### Calculated volume per atom and density of crystals that contain tellurium

We calculated the volume per atom and density of 15 crystals that contain tellurium. The calculations used bond-order and were run in LAMMPS 22 Jul 2025. The mean atomic mass is not a result of the calculations. It follows from the formula.

```
crystal      structure  volume per atom (Å³)  mean atomic mass (u)  density (g/cm³)
CdTe       zinc blende                 34.09                   120             5.85
Cd4Te3Se        P6_3mc                 32.33                   114             5.85
Cd4Te3Se            Cc                 32.30                   114             5.86
Cd3Te2Se         I-4m2                 31.73                   112             5.86
Cd3Te2Se        P6_3mc                 31.76                   112             5.85
Cd3Te2Se            Cm                 31.71                   112             5.86
Cd5Te3Se2        I-4m2                 31.28                   110             5.85
ZnCdTe2             Cm                 30.59                   108             5.88
Cd2TeSe           Ima2                 30.62                   108             5.85
Cd3TeSe2        P6_3mc                 29.56                   104             5.83
Cd4TeSe3            Cm                 29.04                   102             5.82
Cd4TeSe3        P6_3mc                 29.08                   102             5.81
Zn4CdTe5         I-4m2                 28.59                   101             5.88
Cd6TeSe5            R3                 28.48                   100             5.82
ZnTe            P6_3mc                 27.40                    96             5.85
```

The mean atomic mass and the volume per atom tend to rise together. A higher mean atomic mass usually comes with a larger volume per atom. The mean volume per atom is 28.86 Å³ for the 3 crystals that contain zinc, and 31.00 Å³ for the others. The volume per atom ranges from 27.40 Å³ for ZnTe to 34.09 Å³ for CdTe.